For 15 crystals that contain germanium, we calculated the density and volume per atom with mBEEF, using VASP 6.6.1. The results are given below. No calculation enters the mean atomic mass, which is fixed by the chemical formula.

```
crystal      structure  density (g/cm³)  mean atomic mass (u)  volume per atom (Å³)
HfGeO4        I4_1/amd             7.59                  52.5                 11.49
Si6GeC5           P31m             3.58                  25.1                 11.64
Ca2GeO4         I4/mmm             4.34                  31.0                 11.84
AlNi4Ge3         Im-3m             8.26                  60.0                 12.05
MnNi4Ge3         Im-3m             8.73                  63.4                 12.06
GaNi4Ge3         Im-3m             8.91                  65.3                 12.17
TiNi4Ge3         Im-3m             8.43                  62.6                 12.33
InNi4Ge3         Im-3m             9.02                  70.9                 13.05
Si2GeC              Cm             3.97                  35.2                 14.73
PdGe              Pnma             9.44                  89.5                 15.76
Si7Ge              R3m             2.77                  33.7                 20.18
Be2GeSnAs4         I-4             5.04                  63.6                 20.95
SiGe          wurtzite             3.98                  50.4                 21.02
SiGe3            P-4m2             4.68                  61.5                 21.80
ZnGeSbP     I2_12_12_1             5.02                  72.7                 24.03
```

Of the crystals in the table, PdGe has the highest density (9.44 g/cm³) and Si7Ge the lowest density (2.77 g/cm³). The mean atomic mass mostly increases together with the density.

Compared with ZnGeSbP, MnNi4Ge3 has a higher density (8.73 g/cm³ against 5.02 g/cm³) but a lower mean atomic mass (63.4 u against 72.7 u), contrary to the trend. The lower density of ZnGeSbP follows from its larger volume per atom: 24.03 Å³ for ZnGeSbP and 12.06 Å³ for MnNi4Ge3. This outweighs its heavier atoms. Crystals that contain silicon, 5 in number, have a mean density of 3.80 g/cm³, whereas the others have one of 7.48 g/cm³.